# Table of electron affinity, ionisation energy and minimum direct gap for films with (100) faces

The table lists the electron affinity, ionisation energy and minimum direct gap of 14 films with (100) faces. All values come from calculations with LDA in SIESTA. The crystal structures come from an earlier relaxation with a different method, PBEsol.

\begin{tabular}{lrrrrr}
\hline
crystal & crystal structure & film & electron affinity (eV) & ionisation energy (eV) & minimum direct gap (eV) \\
\hline
K2PtH4(100) & I4/mmm & 11.4 Å & 2.54 & 4.9 & 2.47 \\
Li3Al2GaO6(100) & C2/m & 8.7 Å & 2.98 & 5.4 & 2.40 \\
HfO2(100) & Pca2\_1 & 10.4 Å & 3.38 & 7.4 & 3.99 \\
MgGeN2(100) & Pna2\_1 & 8.2 Å & 3.59 & 5.0 & 1.42 \\
Al2GaP3(100) & I-4m2 & 3.9 Å & 3.82 & 5.9 & 2.23 \\
Mg3Zn2O5(100) & C2/m & 17.3 Å & 3.94 & 4.3 & 0.32 \\
InB2P3(100) & Imm2 & 3.4 Å & 4.01 & 5.6 & 1.68 \\
MgZnO2(100) & Pmmn & 7.5 Å & 4.02 & 4.7 & 0.68 \\
Cd3Hg2Se5(100) & I-4m2 & 4.3 Å & 4.12 & 5.8 & 1.73 \\
GeSn2C(100) & Pmn2\_1 & 7.8 Å & 4.28 & 4.6 & 0.52 \\
ScInO3(100) & C2/m & 11.5 Å & 4.35 & 6.3 & 2.08 \\
Li3SbO4(100) & I4/mmm & 10.4 Å & 4.51 & 6.1 & 1.70 \\
AlGaInAs3(100) & Imm2 & 6.2 Å & 4.94 & 5.1 & 0.67 \\
MgCdF4(100) & Cmmm & 10.4 Å & 5.28 & 8.3 & 3.01 \\
\hline
\end{tabular}

The minimum direct gap ranges from 0.32 eV for Mg3Zn2O5(100) to 3.99 eV for HfO2(100). A higher ionisation energy generally goes along with a larger minimum direct gap in this table, although the trend is not strict. Compared with K2PtH4(100), Li3SbO4(100) has a higher ionisation energy (6.1 eV against 4.9 eV) and still a minimum direct gap that is smaller (1.70 eV against 2.47 eV).